This table holds calculated isotopically pure lattice thermal conductivity at 300 K, lattice parameter a and density for 14 crystals of space group I-42d. The calculations were done in UPET at the PET-OMat-S level. Mind that the mean atomic mass is not calculated here. It is fixed by the chemical formula.

| crystal | lattice thermal conductivity at 300 K, single isotopes (W/(m K)) | a (Å) | density (g/cm³) | mean atomic mass (u) |
|---|---|---|---|---|
| MgHgTe2 | 1.1 | 6.559 | 5.59 | 120 |
| MgHgSe2 | 1.0 | 6.109 | 5.52 | 96 |
| CdPbP2 | 13.1 | 6.067 | 5.68 | 95 |
| InCuSe2 | 5.5 | 5.864 | 5.51 | 84 |
| MgHgS2 | 1.2 | 5.825 | 4.82 | 72 |
| GaAlAs2 | 32.2 | 5.740 | 4.32 | 62 |
| CdSiP2 | 12.2 | 5.728 | 3.88 | 51 |
| GaCuSe2 | 6.1 | 5.676 | 5.34 | 73 |
| AlCuSe2 | 3.8 | 5.646 | 4.65 | 62 |
| GaAlP2 | 39.0 | 5.505 | 3.15 | 40 |
| SiO2 | 13.0 | 5.044 | 2.13 | 20 |
| MgGeN2 | 58.0 | 4.724 | 4.29 | 31 |
| LiPN2 | 35.4 | 4.570 | 2.89 | 16 |
| InBN2 | 18.9 | 4.537 | 6.50 | 38 |

Of the crystals in the table, MgGeN2 has the highest isotopically pure lattice thermal conductivity at 300 K (58.0 W/(m K)) and MgHgSe2 the lowest (1.0 W/(m K)). In most cases, the crystals with a higher mean atomic mass are those with a lower isotopically pure lattice thermal conductivity at 300 K. One exception is CdPbP2. Its mean atomic mass is higher than that of AlCuSe2 (95 u against 62 u), and still its isotopically pure lattice thermal conductivity at 300 K, at 13.1 W/(m K), is higher than that of AlCuSe2, at 3.8 W/(m K). If we separate the 3 crystals that contain nitrogen from the rest, their mean isotopically pure lattice thermal conductivity at 300 K is 37.4 W/(m K), against 11.7 W/(m K) for the rest. The series MgHgS2 1.2 W/(m K), MgHgSe2 1.0 W/(m K), MgHgTe2 1.1 W/(m K) replaces one element by the next heavier member of its group each time. The isotopically pure lattice thermal conductivity at 300 K goes up at some steps and down at others.